## Calculated mean nearest-neighbour distance, Fermi velocity and density of states near the Fermi level of crystals with the half-Heusler structure

Below are PBE values of mean nearest-neighbour distance, Fermi velocity and density of states near the Fermi level for 11 crystals with the half-Heusler structure, all calculated with GPAW.

```
crystal,mean nearest-neighbour distance (Å),mean Fermi velocity (×10⁵ m/s),DOS within 0.2 eV of the Fermi level (states/eV per atom)
MnPtSb,2.70,7.1,0.300
LuCdSn,2.97,6.1,0.658
PtIrSi,2.46,10.0,0.311
CdAuSb,2.89,8.9,0.302
HfWSi,2.69,2.0,0.984
InTlPt,2.86,9.1,0.430
MgCuSb,2.70,6.6,0.152
MnAuSb,2.79,4.6,0.471
AlCuAg,2.57,11.2,0.395
HfRuSi,2.62,3.0,1.293
MnCoSe,2.44,2.7,0.610
```

The values of mean nearest-neighbour distance scatter without a clear dependence on density of states near the Fermi level. Of all entries, LuCdSn has the largest mean nearest-neighbour distance, at 2.97 Å, and MnCoSe the smallest mean nearest-neighbour distance, at 2.44 Å.